The table gives density and volume per atom for 9 crystals that contain tantalum, calculated with r2SCAN in VASP 6.6.1. Unlike the other columns, mean atomic mass follows from the formula alone. Calculations of this kind do not show whether all of these crystals can be made. Some exist only on paper.

| crystal | structure | density (g/cm³) | mean atomic mass (u) | volume per atom (Å³) |
|---|---|---|---|---|
| Ta3Al5 | Pmmm | 8.739 | 84.72 | 16.10 |
| TaAlCuAg | F-43m | 10.183 | 94.84 | 15.46 |
| TaNb2AlW4 | P4/mmm | 14.115 | 141.14 | 16.60 |
| TaAs2 | C2/m | 10.126 | 110.26 | 18.08 |
| Ta3W5 | Pmmm | 18.277 | 182.76 | 16.60 |
| HfTa2 | cubic Laves | 15.084 | 180.13 | 19.83 |
| TaB2 | P6_3/mmc | 11.486 | 67.52 | 9.76 |
| TaW2MoC4 | Amm2 | 13.445 | 86.58 | 10.69 |
| TaNbP2 | C2 | 8.801 | 83.95 | 15.84 |

HfTa2 has the largest volume per atom in the table, at 19.83 Å³, and TaB2 the smallest, at 9.76 Å³. On the whole, the mean atomic mass is higher where the volume per atom is larger. One exception: Ta3Al5 has a larger volume per atom than TaAlCuAg, 16.10 Å³ against 15.46 Å³, but a lower mean atomic mass, 84.72 u against 94.84 u. Likewise for TaNbP2 and TaW2MoC4. The volume per atom of TaNbP2 is larger (15.84 Å³ against 10.69 Å³), but its mean atomic mass is lower (83.95 u against 86.58 u).